The table lists formation energy and mean nearest-neighbour distance for 7 crystals that contain scandium, all calculated with PET-OMat-S in UPET 0.3.1.

| crystal | structure | formation energy (eV/atom) | mean nearest-neighbour distance (Å) |
|---|---|---|---|
| Sc6Al3InN10 | Amm2 | -1.407 | 2.13 |
| Sc3BBi | Pm-3m | -0.556 | 2.54 |
| Sc4AlInN6 | Pm | -1.404 | 2.21 |
| MgScGe2 | Amm2 | -0.443 | 2.70 |
| Y2ScAl3N6 | Pmmm | -1.182 | 2.23 |
| ScAlN2 | C2/m | -1.510 | 2.10 |
| ScRu2 | P6_3/mmc | -0.365 | 2.69 |

Looking down the formation energy column, the values run from -1.510 eV/atom for ScAlN2 to -0.365 eV/atom for ScRu2. On the whole, mean nearest-neighbour distance and formation energy rise together. Where the mean nearest-neighbour distance is larger, the formation energy is mostly higher too.

An exception is MgScGe2 against ScRu2. Its mean nearest-neighbour distance is larger (2.70 Å against 2.69 Å), yet its formation energy is lower (-0.443 eV/atom against -0.365 eV/atom). Averaged over the 4 crystals that contain aluminium, the formation energy is -1.376 eV/atom. The remaining crystals average -0.455 eV/atom.